Listed are 17 crystals of two elements with their band gaps, as calculated in FLEUR with LDA. The crystal structures had been relaxed with rev-vdW-DF2 beforehand. Unlike the other columns, the mean atomic mass followed directly from the formula. The band gaps from LDA are likely to be smaller than measured band gaps, as is usual for this method.

| crystal | structure | mean atomic mass (u) | band gap (eV) |
|---|---|---|---|
| LiBr | I4/mmm | 43.42 | 4.300 |
| PbBr2 | P6_3mc | 122.34 | 2.294 |
| SiC | P6_3mc | 20.05 | 1.968 |
| GaN | zinc blende | 41.87 | 1.653 |
| BN | NiAs type | 12.41 | 1.578 |
| CrCl3 | C2/m | 39.59 | 1.297 |
| WS2 | R3m | 82.65 | 0.938 |
| PbS | Cmcm | 119.63 | 0.933 |
| BAs | P-6m2 | 42.87 | 0.485 |
| SnS | Cmcm | 75.38 | 0.273 |
| SnO | zinc blende | 67.35 | 0.000 |
| VBr3 | R-3 | 72.66 | 0.000 |
| CuO | Cmce | 39.77 | 0.000 |
| NiI2 | R-3m | 104.16 | 0.000 |
| TiS2 | P6_3/mmc | 37.33 | 0.000 |
| Sn4P3 | R-3m | 81.11 | 0.000 |
| BSb | P4/nmm | 66.28 | 0.000 |

No clear relation between mean atomic mass and band gap was found in this table.